**Crystals that contain lanthanum: density of states near the Fermi level, minimum optical phonon frequency and formation energy**

Listed below are 7 crystals that contain lanthanum with their density of states near the Fermi level, minimum optical phonon frequency and formation energy, as computed with PBE in VASP.

| crystal | structure | DOS within 0.2 eV of the Fermi level (states/eV per atom) | min. optical phonon at Γ (cm⁻¹) | formation energy (eV/atom) |
|---|---|---|---|---|
| LaSc2 | cubic Laves | 3.68 | -122 | 0.2692 |
| LaPdBiSb | P4/nmm | 0.64 | 22 | -0.8491 |
| LaNiIrAs2 | P4/nmm | 0.53 | 33 | -0.8331 |
| LaMgBiSb | P4/nmm | 0.52 | 51 | -0.7050 |
| LaMg3 | Fm-3m | 0.52 | 161 | -0.1354 |
| KLaCr2O6 | P4/mmm | 0.49 | 84 | -2.3061 |
| Li2LaAl | Heusler | 0.32 | 155 | -0.1892 |

The minimum optical phonon frequency ranges from -122 cm⁻¹ for LaSc2 to 161 cm⁻¹ for LaMg3. A higher density of states near the Fermi level tends to accompany a lower minimum optical phonon frequency, though not in every case. Although LaMg3 has a higher density of states near the Fermi level than KLaCr2O6 (0.52 states/eV per atom and 0.49 states/eV per atom), its minimum optical phonon frequency of 161 cm⁻¹ is higher than the 84 cm⁻¹ of KLaCr2O6. Although their density of states near the Fermi level is almost equal, 0.53 states/eV per atom for LaNiIrAs2 and 0.52 states/eV per atom for LaMg3, the two differ clearly in minimum optical phonon frequency: 33 cm⁻¹ against 161 cm⁻¹.

The phonon frequencies in the table include negative values, which stand for imaginary frequencies. The structure is accordingly not stable in this form.